## Overview of effective hole mass and minimum direct gap in crystals that contain hafnium

This table collects calculated effective hole mass and minimum direct gap for 9 crystals that contain hafnium. The calculations used optB88-vdW and were carried out in CP2K. The crystal structures were relaxed with PBE+D3(BJ) before these calculations. The mean atomic mass is computed from the formula and is not an output of the calculations.

| crystal | structure | hole mass (mₑ) | mean atomic mass (u) | minimum direct gap (eV) |
|---|---|---|---|---|
| Hf2Se3S | P3m1 | 0.267 | 104 | 1.29 |
| Hf3Se2S4 | P-3m1 | 0.314 | 91 | 1.35 |
| Hf3SeS5 | P3m1 | 0.321 | 86 | 1.39 |
| Hf2Se3S | C2/m | 0.322 | 104 | 0.54 |
| Hf3SeS5 | Cm | 0.431 | 86 | 0.94 |
| HfPtS4 | P2/m | 0.588 | 84 | 0.95 |
| Hf2TiS6 | P-3m1 | 0.595 | 66 | 0.42 |
| ZrHf2S6 | C2/m | 0.660 | 71 | 1.02 |
| ZrHf3N4Cl4 | Cm | 0.982 | 69 | 2.46 |

Crystals with a higher mean atomic mass tend to have a smaller effective hole mass, though not without exception. Compare Hf2Se3S (C2/m) and Hf3Se2S4: the mean atomic mass is 104 u for Hf2Se3S (C2/m) and 91 u for Hf3Se2S4, so Hf2Se3S (C2/m) has the higher mean atomic mass. Its effective hole mass is nevertheless larger, at 0.322 mₑ against 0.314 mₑ. Crystals that contain selenium, 5 in total, average 0.331 mₑ in effective hole mass, compared with 0.706 mₑ for the remaining ones. ZrHf3N4Cl4 shows the largest effective hole mass in the table (0.982 mₑ). The smallest effective hole mass belongs to Hf2Se3S (P3m1) (0.267 mₑ).